### Density of states near the Fermi level, degree of spin polarisation near the Fermi level and net spin moment per atom across crystals of two elements

The table below lists the density of states near the Fermi level, degree of spin polarisation near the Fermi level and net spin moment per atom of 9 crystals of two elements. All values were calculated with optB88-vdW in VASP. Before these calculations, all structures were relaxed with PBEsol.

```json
[
  {"crystal": "MnSi (NiAs type)", "DOS within 0.2 eV of the Fermi level (states/eV per atom)": 0.96, "degree of spin polarisation (%)": 6.14, "net moment per atom (μB)": 0.07},
  {"crystal": "MnSi (zinc blende)", "DOS within 0.2 eV of the Fermi level (states/eV per atom)": 0.63, "degree of spin polarisation (%)": 17.32, "net moment per atom (μB)": 1.17},
  {"crystal": "La2Co3 (Cmce)", "DOS within 0.2 eV of the Fermi level (states/eV per atom)": 0.88, "degree of spin polarisation (%)": 27.26, "net moment per atom (μB)": 0.32},
  {"crystal": "FeNi (R-3m)", "DOS within 0.2 eV of the Fermi level (states/eV per atom)": 1.17, "degree of spin polarisation (%)": 51.19, "net moment per atom (μB)": 1.56},
  {"crystal": "FeCo (P2_1/m)", "DOS within 0.2 eV of the Fermi level (states/eV per atom)": 0.97, "degree of spin polarisation (%)": 64.16, "net moment per atom (μB)": 2.11},
  {"crystal": "FeAu7 (Fm-3m)", "DOS within 0.2 eV of the Fermi level (states/eV per atom)": 0.94, "degree of spin polarisation (%)": 66.06, "net moment per atom (μB)": 0.38},
  {"crystal": "VAu2 (Immm)", "DOS within 0.2 eV of the Fermi level (states/eV per atom)": 1.08, "degree of spin polarisation (%)": 69.16, "net moment per atom (μB)": 0.56},
  {"crystal": "NiPd (R-3m)", "DOS within 0.2 eV of the Fermi level (states/eV per atom)": 1.56, "degree of spin polarisation (%)": 75.58, "net moment per atom (μB)": 0.52},
  {"crystal": "FeNi (CsCl type)", "DOS within 0.2 eV of the Fermi level (states/eV per atom)": 1.51, "degree of spin polarisation (%)": 83.09, "net moment per atom (μB)": 1.67}
]
```

The density of states near the Fermi level ranges from 0.63 states/eV per atom for MnSi (zinc blende) to 1.56 states/eV per atom for NiPd. In general, the degree of spin polarisation near the Fermi level rises with the density of states near the Fermi level, though not in every case. MnSi (NiAs type) and La2Co3 run against this tendency. MnSi (NiAs type) has the higher density of states near the Fermi level (0.96 states/eV per atom against 0.88 states/eV per atom), yet its degree of spin polarisation near the Fermi level is lower (6.14 % against 27.26 %). Averaged over the 3 crystals that contain nickel, the density of states near the Fermi level is 1.41 states/eV per atom. The remaining crystals average 0.91 states/eV per atom.